# Crystals of space group C2/m compared by minimum optical phonon frequency, shear modulus, bulk modulus and Poisson's ratio

The table lists 8 crystals of space group C2/m with their minimum optical phonon frequency, shear modulus, bulk modulus and Poisson's ratio. We calculate all values with PBE+D3(BJ) in the unnamed plane-wave code.

```
crystal    min. optical phonon at Γ (cm⁻¹)  shear modulus (GPa)  bulk modulus (GPa)  Poisson's ratio
GaInSe2                              37.42                 18.9                  29             0.23
As2S3                                61.94                 24.9                  32             0.19
As2Se3                               52.99                 25.3                  34             0.20
As2Te3                               47.37                 25.7                  35             0.21
PtSnSe2S2                            80.58                 23.8                  38             0.24
HfPt3Se8                            -66.25                 21.7                  40             0.27
HfPt3S8                             -62.40                 25.3                  43             0.25
HfPt3Te8                            -49.75                 23.1                  54             0.31
```

- As a rule, a higher Poisson's ratio comes with a lower minimum optical phonon frequency. The rule is a tendency, not a law.
- As2Se3 has a Poisson's ratio of 0.20 and a minimum optical phonon frequency of 52.99 cm⁻¹. PtSnSe2S2 has a higher Poisson's ratio, 0.24. Its minimum optical phonon frequency, 80.58 cm⁻¹, is nonetheless higher. This pair goes against the trend.
- The minimum optical phonon frequency of PtSnSe2S2 is 80.58 cm⁻¹. This is the highest value here. The lowest value belongs to HfPt3Se8, at -66.25 cm⁻¹.

Read each negative number in this phonon table as an imaginary frequency. The structure with such a frequency is unstable in its present form.